Data set: density of states near the Fermi level, change in volume per atom and substitution energy of tungsten-doped crystals that contain nitrogen

The unnamed code was used with r2SCAN to calculate the density of states near the Fermi level, change in volume per atom and substitution energy of the 13 tungsten-doped crystals that contain nitrogen tabulated below.

| crystal | crystal structure | defect | DOS within 0.4 eV of the Fermi level (states/eV per atom) | change in volume (%) | substitution energy (eV) |
|---|---|---|---|---|---|
| NbMoN2 | P-6m2 | W-doped, cell of 36 atoms | 0.55 | 0.06 | 0.372 |
| Ti2NbN3 | I4/mmm | W-doped, cell of 30 atoms | 0.43 | -0.55 | 2.321 |
| Ti2AlN | P6_3/mmc | W-doped, cell of 32 atoms | 0.41 | -0.52 | 2.031 |
| Hf2Ti2NbN5 | R3m | W-doped, cell of 40 atoms | 0.38 | -0.32 | 2.359 |
| MoN | P6_3/mmc | W-doped, −0.8% biaxial strain in the (0001) plane, cell of 32 atoms | 0.37 | 0.09 | 0.189 |
| Nb4N3 | I4/mmm | W-doped, cell of 35 atoms | 0.37 | -0.39 | 1.979 |
| TiMoN2 | C2/m | W-doped, cell of 32 atoms | 0.36 | 0.06 | 0.358 |
| Hf2InN | P6_3/mmc | W-doped, cell of 32 atoms | 0.35 | -1.22 | 2.841 |
| HfTiN2 | P-6m2 | W-doped, cell of 36 atoms | 0.30 | 0.08 | 3.176 |
| ZrHfN2 | P-1 | W-doped, cell of 32 atoms | 0.29 | -0.92 | 3.905 |
| Zr2NbC2N | P-3m1 | W-doped, cell of 24 atoms | 0.25 | -0.88 | 1.529 |
| NbN | WC type | W-doped, cell of 36 atoms | 0.08 | -0.44 | 1.633 |
| TaNb4N5 | P-6m2 | W-doped, cell of 40 atoms | 0.07 | -0.35 | 1.620 |

At 0.55 states/eV per atom, the density of states near the Fermi level of W-doped NbMoN2 is the highest in the table, whereas that of W-doped TaNb4N5, at 0.07 states/eV per atom, is the lowest. The density of states near the Fermi level of a crystal here gives little indication of its change in volume per atom. Averaged over the 3 entries that contain molybdenum, the density of states near the Fermi level is 0.43 states/eV per atom, compared with 0.29 states/eV per atom for the rest.